Crystals of space group P4/mmm and their degrees of spin polarisation near the Fermi level

We calculated the degrees of spin polarisation near the Fermi level of 8 crystals of space group P4/mmm. The method was PBE. The calculations ran in FLEUR. The crystal structures were relaxed beforehand with PBEsol. The mean atomic mass is not a result of the calculations. It follows from the formula.

```
crystal   mean atomic mass (u)  degree of spin polarisation (%)
FePbO2                   73.76                               88
FeNi                     57.27                               29
ZnFeO2                   38.31                               96
Fe2CoNi                  57.33                               46
MnFe2Co                  56.39                               11
Fe2CoPd                  69.26                               66
Mn4Co4CN                 48.15                               42
SrFeO2                   43.87                              100
```

The highest degree of spin polarisation near the Fermi level in the table belongs to SrFeO2, at 100 %. The lowest belongs to MnFe2Co, at 11 %. Sort the crystals by degree of spin polarisation near the Fermi level. The mean atomic mass then follows no clear trend.